# Crystals of space group P6_3mc: effective electron mass and minimum direct gap

We calculated the effective electron mass and minimum direct gap of 12 crystals of space group P6_3mc. The method was r2SCAN+D3(BJ). The program was the unnamed code. The results are collected in the table below.

```
crystal     electron mass (mₑ)  minimum direct gap (eV)
HfGeO4                   0.688                     5.20
TiGeO4                   4.170                     4.88
GaS                      0.510                     2.26
CuCNO                    0.644                     1.82
BiTeF                    0.293                     1.68
TaBiC2                   0.514                     1.67
Hg3AsSe3SI               0.237                     1.64
BiTeCl                   0.215                     1.56
GaInS2                   0.201                     1.50
NbBiC2                   0.413                     1.39
ZrSiC2                   0.505                     1.16
In2SeS                   0.150                     1.06
```

The minimum direct gap and the effective electron mass tend to move together. Where the minimum direct gap is larger, the effective electron mass is usually larger too. A few crystals may not follow this. Be careful with this trend. For Hg3AsSe3SI, the minimum direct gap is 1.64 eV and the effective electron mass is 0.237 mₑ. For ZrSiC2, the minimum direct gap is 1.16 eV and the effective electron mass is 0.505 mₑ. Here the larger minimum direct gap comes with an effective electron mass that is smaller. Which crystal has the largest minimum direct gap? The answer is HfGeO4, with 5.20 eV. The smallest minimum direct gap is found for In2SeS, with 1.06 eV.